## Bulk modulus, density, formation energy and transverse speed of sound of crystals of three elements from calculation

The table below gives the bulk modulus, density, formation energy and transverse speed of sound for 14 crystals of three elements. All values were obtained from SevenNet-0 calculations carried out in SevenNet 0.13.0.

```
crystal                     bulk modulus (GPa)  density (g/cm³)  formation energy (eV/atom)  transverse speed of sound (km/s)
MgTiO3 (C2/m)                            110.5            3.343                       -2.95                               3.8
BaPbF6 (R-3m)                             44.6            5.709                       -2.67                               1.5
Ag2SiF6 (Fm-3m)                           24.1            4.840                       -2.16                               1.1
Zr4NbN5 (Immm)                           276.2            7.250                       -1.56                               3.4
Zn3CdO4 (P-43m)                          121.1            5.737                       -1.34                               2.3
CsTlBr3 (cubic perovskite)                17.3            4.722                       -1.24                               1.2
Hf2AlN (R-3m)                            154.1           10.374                       -1.13                               2.2
Al2Se2S (Cm)                              26.8            3.286                       -0.92                               2.4
TiWN (P3m1)                              283.6           11.386                       -0.92                               3.0
Ti3Pb2S2 (R-3m)                           69.5            7.210                       -0.67                               2.0
AlGa2As3 (C222)                           61.1            4.569                       -0.40                               2.5
Si3Sn3N8 (C2)                            153.3            5.237                       -0.34                               3.5
Hg2SeS (Cm)                               44.5            7.348                       -0.17                               1.2
TiZn2Co (P4/mmm)                         142.6            7.347                       -0.16                               2.5
```

Values of the bulk modulus span the interval between 17.3 GPa, found for CsTlBr3, and 283.6 GPa, found for TiWN. A higher bulk modulus is, for most of the crystals, accompanied by a higher transverse speed of sound. Comparing Hf2AlN and MgTiO3 shows a deviation from this behaviour, since Hf2AlN combines a higher bulk modulus (154.1 GPa against 110.5 GPa) with a transverse speed of sound that is lower (2.2 km/s against 3.8 km/s). Another deviation is found when Ti3Pb2S2 is compared with Al2Se2S. The higher bulk modulus belongs to Ti3Pb2S2 (69.5 GPa, compared with 26.8 GPa for Al2Se2S), but the transverse speed of sound of Ti3Pb2S2, 2.0 km/s, is lower than that of Al2Se2S, 2.4 km/s. The 4 crystals that contain nitrogen have a mean bulk modulus of 216.8 GPa, compared with 66.2 GPa for the remaining crystals. A comparison of Hf2AlN and Si3Sn3N8 reveals a clear difference in transverse speed of sound (2.2 km/s and 3.5 km/s) despite nearly equal values of the bulk modulus (154.1 GPa and 153.3 GPa).